We calculated the band gap and mean nearest-neighbour distance of 9 crystals that contain silicon with AM05, using VASP 6.6.1. The table collects the results. Unlike the other columns, the mean atomic mass is taken from the formula alone.

```json
[
  {"crystal": "SiO2 (C2/c)", "band gap (eV)": 5.75, "mean nearest-neighbour distance (Å)": 1.61, "mean atomic mass (u)": 20},
  {"crystal": "PdRuSi4 (P4/mmm)", "band gap (eV)": 0.00, "mean nearest-neighbour distance (Å)": 2.44, "mean atomic mass (u)": 53},
  {"crystal": "ZrHfTi2Si4 (Pm)", "band gap (eV)": 0.00, "mean nearest-neighbour distance (Å)": 2.52, "mean atomic mass (u)": 60},
  {"crystal": "SiGe7 (Pmm2)", "band gap (eV)": 0.16, "mean nearest-neighbour distance (Å)": 2.44, "mean atomic mass (u)": 67},
  {"crystal": "SiGeN2O (Cm)", "band gap (eV)": 3.84, "mean nearest-neighbour distance (Å)": 1.70, "mean atomic mass (u)": 29},
  {"crystal": "NbMoSi (P-62m)", "band gap (eV)": 0.00, "mean nearest-neighbour distance (Å)": 2.54, "mean atomic mass (u)": 72},
  {"crystal": "SiO2 (I-42d)", "band gap (eV)": 5.89, "mean nearest-neighbour distance (Å)": 1.62, "mean atomic mass (u)": 20},
  {"crystal": "SiGe (I-4m2)", "band gap (eV)": 0.00, "mean nearest-neighbour distance (Å)": 2.56, "mean atomic mass (u)": 50},
  {"crystal": "SrSiO3 (cubic perovskite)", "band gap (eV)": 2.90, "mean nearest-neighbour distance (Å)": 1.98, "mean atomic mass (u)": 33}
]
```

Averaged over the 4 crystals that contain oxygen, the band gap is 4.59 eV. Over the remaining ones it is 0.03 eV. Crystals with a larger band gap mostly have a smaller mean nearest-neighbour distance. SiO2 (I-42d) and SiO2 (C2/c) go against this. SiO2 (I-42d) has the larger band gap, 5.89 eV to 5.75 eV, while its mean nearest-neighbour distance of 1.62 Å is larger than the 1.61 Å of SiO2 (C2/c).